**Table of density, formation energy and volume per atom: crystals that contain molybdenum**

Values: density, formation energy and volume per atom of 10 crystals that contain molybdenum, obtained from SevenNet-l3i5 calculations run in SevenNet 0.13.0. Mean atomic mass comes from the formula, not from the calculations.

```
crystal  structure  mean atomic mass (u)  density (g/cm³)  formation energy (eV/atom)  volume per atom (Å³)
W2Mo          C2/m                   155             15.9                      −0.033                 16.10
PtMoSe4       Cmmm                   101              7.4                      −0.201                 22.80
AlNiWMo      F-43m                    91             10.6                       0.001                 14.38
AlMo6Si       Pm-3                    79              8.7                      −0.323                 15.13
CoNiMo2       Pmmm                    77              9.8                       0.047                 13.09
HfMoN2         P-6                    76             10.8                      −1.020                 11.62
WMoSi4      P2_1/m                    65              7.9                      −0.439                 13.66
W3MoB8        P3m1                    61             10.9                      −0.382                  9.28
TiMoN         P3m1                    53              7.3                      −0.861                 12.05
CrMo7N8       P3m1                    52              8.6                      −0.431                 10.03
```

The volume per atom ranges from 9.28 Å³ for W3MoB8 to 22.80 Å³ for PtMoSe4. Where the mean atomic mass is higher, the volume per atom tends to be larger too. The trend fails for W2Mo against PtMoSe4. With the higher mean atomic mass (155 u against 101 u), W2Mo has the smaller volume per atom (16.10 Å³ against 22.80 Å³). Mean volume per atom: 11.23 Å³ for the 3 crystals that contain nitrogen, 14.92 Å³ for the rest.